Computed density and mean nearest-neighbour distance for crystals of three elements

The table below lists the density and mean nearest-neighbour distance of 11 crystals of three elements, all calculated with PBE in GPAW 26.7.0.

| crystal | density (g/cm³) | mean nearest-neighbour distance (Å) |
|---|---|---|
| YPt2Si2 (I4/mmm) | 10.218 | 2.5588 |
| Pd3Bi2Se2 (C2/m) | 9.361 | 2.5934 |
| NiPdGe2 (Pmn2_1) | 8.489 | 2.4267 |
| NbNO (P2_1/c) | 6.305 | 2.0092 |
| Cd3HgSe4 (Pm) | 5.927 | 2.6818 |
| BaSnO2 (R3m) | 5.520 | 2.2685 |
| ScCo2Si2 (I4/mmm) | 5.298 | 2.3821 |
| SiGe4C3 (P-43m) | 5.043 | 2.0962 |
| Sc2Sn2Se5 (Cm) | 5.021 | 2.7231 |
| Mg6BiSb3 (Cm) | 4.438 | 2.9010 |
| SiSn3O8 (P3m1) | 2.747 | 1.7954 |

The density ranged from 2.747 g/cm³ for SiSn3O8 up to 10.218 g/cm³ for YPt2Si2. The density and the mean nearest-neighbour distance did not follow each other in any clear way here. SiGe4C3 and Sc2Sn2Se5 had nearly the same density (5.043 g/cm³ and 5.021 g/cm³) but clearly different values of mean nearest-neighbour distance (2.0962 Å and 2.7231 Å).

Volumes from PBE tend to be slightly larger than measured ones. The densities were therefore expected to be slightly low.